**Maximum shift of a host atom, defect formation energy and outward shift of the neighbours of zinc vacancies**

The table below lists the maximum shift of a host atom, defect formation energy and outward shift of the neighbours of 11 zinc vacancies. All values were calculated with SevenNet-l3i5 using SevenNet 0.13.0.

\begin{tabular}{lrrrrr}
\hline
crystal & crystal structure & defect & max. shift of a host atom (Å) & defect formation energy (eV) & mean outward shift of neighbours (Å) \\
\hline
ZnS & P6\_3mc & Zn vacancy (site 2 of 3), cell of 35 atoms & 0.10 & 3.870 & -0.05 \\
Zn2Cd3S5 & Cm & Zn vacancy (site 2 of 2), cell of 29 atoms & 0.13 & 3.510 & -0.03 \\
ZnSiN2 & P3m1 & Zn vacancy, −0.75\% biaxial strain in the (0001) plane, cell of 35 atoms & 0.14 & 2.946 & -0.05 \\
ZnIn2O4 & spinel & Zn vacancy, cell of 27 atoms & 0.16 & 5.899 & 0.16 \\
ZnHgSeS & R3m & Zn vacancy, cell of 27 atoms & 0.24 & 1.994 & 0.06 \\
ZnTe & I-4m2 & Zn vacancy, +1.6\% biaxial strain in the (001) plane, cell of 31 atoms & 0.25 & 0.675 & -0.25 \\
Zn6SeS5 & P3m1 & Zn vacancy (site 5 of 6), cell of 35 atoms & 0.29 & 3.121 & -0.22 \\
MgZn4O5 & R3m & Zn vacancy (site 2 of 4), cell of 29 atoms & 0.29 & 5.204 & 0.27 \\
Zn3TeSeS & P3m1 & Zn vacancy (next to 1 S and 3 Te), cell of 23 atoms & 0.30 & 1.678 & -0.24 \\
Zn3Cd2Te2S3 & R3m & Zn vacancy (site 2 of 3), cell of 29 atoms & 0.31 & 2.525 & 0.18 \\
MgZn7O8 & P3m1 & Zn vacancy (site 4 of 7), cell of 47 atoms & 0.42 & 5.035 & 0.34 \\
\hline
\end{tabular}

If we compare the outward shift of the neighbours with the defect formation energy, we see a general tendency for a larger outward shift of the neighbours to come with a higher defect formation energy. We should not read too much into this tendency. For the Zn vacancy in Zn3Cd2Te2S3 the outward shift of the neighbours is 0.18 Å and for the Zn vacancy in ZnS it is -0.05 Å, so the Zn vacancy in Zn3Cd2Te2S3 has the larger outward shift of the neighbours. Its defect formation energy, however, is lower, at 2.525 eV against 3.870 eV. All defects here carry no charge. Their energies are given for atoms exchanged with the pure elements.